Band gaps of crystals that contain gallium: calculated values

The following table holds the band gaps of 9 crystals that contain gallium. The values come from calculations in VASP with r2SCAN. The crystal structures were relaxed beforehand with PBEsol. The mean atomic mass follows from the chemical formula and is not a result of the calculations.

```json
[
  {"crystal": "GaAlN2", "structure": "R3m", "mean atomic mass (u)": 31.2, "band gap (eV)": 3.20},
  {"crystal": "Ga2O3", "structure": "R-3", "mean atomic mass (u)": 37.5, "band gap (eV)": 3.44},
  {"crystal": "GaInO3", "structure": "Cm", "mean atomic mass (u)": 46.5, "band gap (eV)": 2.04},
  {"crystal": "Y2AlGaNi8", "structure": "Cmmm", "mean atomic mass (u)": 62.0, "band gap (eV)": 0.00},
  {"crystal": "Al3GaSbAs3", "structure": "R3m", "mean atomic mass (u)": 62.1, "band gap (eV)": 1.00},
  {"crystal": "AlGaSbAs", "structure": "C2/m", "mean atomic mass (u)": 73.3, "band gap (eV)": 0.00},
  {"crystal": "GaIn6Sb2As5", "structure": "R3m", "mean atomic mass (u)": 98.3, "band gap (eV)": 0.00},
  {"crystal": "Al2GaIn3Sb6", "structure": "P-4m2", "mean atomic mass (u)": 99.9, "band gap (eV)": 0.66},
  {"crystal": "GaInSb2", "structure": "Pmmn", "mean atomic mass (u)": 107.0, "band gap (eV)": 0.00}
]
```

Averaged over the 5 crystals that contain antimony, the band gap is 0.33 eV. For the remaining crystals it is 2.17 eV. Crystals with a larger band gap tend to have a lower mean atomic mass. Al2GaIn3Sb6 and Y2AlGaNi8 depart from this tendency. The band gap of Al2GaIn3Sb6 is larger (0.66 eV against 0.00 eV), but its mean atomic mass is higher (99.9 u against 62.0 u).